## Summary of minimum direct gaps in crystals that contain tungsten

The table lists the minimum direct gaps of 9 crystals that contain tungsten, calculated with rVV10 in VASP 6.6.1. Prior to these calculations, each structure was relaxed using PBE+D3(BJ). Mean atomic masses come from the chemical formulas, not from the calculations.

```
crystal    structure  minimum direct gap (eV)  mean atomic mass (u)
WMoS4          P-3m1                    1.540                  68.0
WMo2SeS5        P3m1                    1.486                  68.3
W2MoS6            Cm                    1.425                  72.9
W2MoSe2S4         Cm                    1.467                  83.3
WMoSe2S2          Cm                    1.356                  83.6
WMo3Se7S        P3m1                    0.958                  88.0
WSeS           P-6m2                    0.412                  98.3
W4Te3Se5          Cm                    0.914                 126.1
WTeSe          P-6m2                    0.745                 130.1
```

- Crystals with a larger minimum direct gap tend to have a lower mean atomic mass.
- Compare W2MoSe2S4 and W2MoS6: W2MoSe2S4 has the larger minimum direct gap, 1.467 eV against 1.425 eV, yet its mean atomic mass of 83.3 u is higher than the 72.9 u found for W2MoS6.
- For the 6 crystals that contain molybdenum, the mean minimum direct gap is 1.372 eV, compared with 0.690 eV for all other entries.